**Computed volume per atom and formation energy across crystals of space group R-3c**

Below are 16 crystals of space group R-3c with their volume per atom and formation energy, as calculated using SevenNet with SevenNet-0. Mean atomic masses were derived from the formulas, not obtained from the calculations.

```
crystal   mean atomic mass (u)  volume per atom (Å³)  formation energy (eV/atom)
Mg3N2                    20.19                12.237                     −0.7448
Ba4HfO6                  74.89                19.025                     −2.9045
CuAu2Sn3                135.60                22.353                     −0.1327
Ag3BO3                   54.63                14.566                     −0.9332
CuIrO3                   60.75                10.729                     −0.5984
Cs6Cl4O                  86.84                41.066                     −1.7595
Fe2S3                    41.57                14.093                     −0.4283
Rb3AgO2                  66.05                26.457                     −0.9073
GaF3                     31.68                12.545                     −2.5789
Ni3C                     47.02                 9.849                      0.0282
Hf3O                    137.87                17.233                     −1.2638
CdTiO3                   41.65                11.464                     −2.2579
Ag2Br3                   91.09                27.187                     −0.4013
SrSnO3                   50.87                13.784                     −2.2584
Sc2O3                    27.58                11.947                     −3.5746
BaSnO3                   60.81                14.685                     −2.2278
```

Crystals with a larger volume per atom mostly have a higher mean atomic mass as well, though not in every case. One exception: Fe2S3 has the larger volume per atom (14.093 Å³ against 10.729 Å³ for CuIrO3), yet its mean atomic mass (41.57 u) is lower than that of CuIrO3 (60.75 u).